This table contains 8 point defects in crystals that contain nitrogen with their change in volume per atom and distance to the site's neighbours, calculated with SevenNet-0+D3(BJ) in SevenNet.

```
crystal  crystal structure                                                                defect  change in volume (%)  mean distance to neighbours (Å)
AlN                    R3m  Si-doped, +2.25% biaxial strain in the (111) plane, cell of 32 atoms                   0.0                             1.80
ZnSiN2                 R3m                     7.14% C, −1.2% biaxial strain in the (0001) plane                   0.2                             1.74
GaAlN2                P3m1                                                              8.33% Zn                   0.2                             2.01
NaNO3                 R-3c                                                               8.33% F                   1.6                             1.99
AlIn2N3               P3m1                                             S-doped, cell of 36 atoms                   2.8                             2.43
ZnGeN2                 R3m                                             S-doped, cell of 28 atoms                   5.1                             2.32
InN               wurtzite                                                                25% Eu                   6.0                             2.28
GaInN2                 R3m                                                               12.5% S                   6.6                             2.37
```

The largest change in volume per atom in the table is that of GaInN2 with 12.5% S (6.6 %), the smallest that of Si-doped AlN (0.0 %). A larger distance to the site's neighbours mostly goes with a larger change in volume per atom. S-doped AlIn2N3 departs from the tendency relative to InN with 25% Eu: distance to the site's neighbours 2.43 Å against 2.28 Å, change in volume per atom 2.8 % against 6.0 %. Its change in volume per atom is thus smaller although its distance to the site's neighbours is larger. The 3 crystals that contain indium have a mean change in volume per atom of 5.1 %. For the others, the mean is 1.4 %.